## Calculated density of states near the Fermi level, net spin moment per atom and degree of spin polarisation near the Fermi level of crystals that contain nickel

Listed below are the density of states near the Fermi level, net spin moment per atom and degree of spin polarisation near the Fermi level of 8 crystals that contain nickel, as calculated with revPBE in SIESTA 5.4.2. The crystal structures had previously been relaxed with PBEsol.

```
crystal    structure  DOS within 0.2 eV of the Fermi level (states/eV per atom)  net moment per atom (μB)  degree of spin polarisation (%)
FeCoNi          I4mm                                                        1.1                      1.63                             68.1
Fe2NiSi        F-43m                                                        0.8                      1.20                             47.9
Co3Ni3Pt         R3m                                                        1.2                      1.03                             73.8
Co3Ni3Pt2         Pm                                                        1.1                      0.97                             70.7
VCo4Ni5       P4/mmm                                                        1.3                      0.83                             71.2
Ni6Pd           Immm                                                        1.6                      0.62                             80.8
NiPt            R-3m                                                        1.4                      0.53                             68.5
VNi2Sn       Heusler                                                        1.3                      0.30                             44.7
```

Crystals with a higher density of states near the Fermi level tend to have a smaller net spin moment per atom. An exception to this tendency is provided by Ni6Pd and VNi2Sn: Ni6Pd has the higher density of states near the Fermi level of the two (1.6 states/eV per atom against 1.3 states/eV per atom), yet its net spin moment per atom (0.62 μB) is larger than that of VNi2Sn (0.30 μB).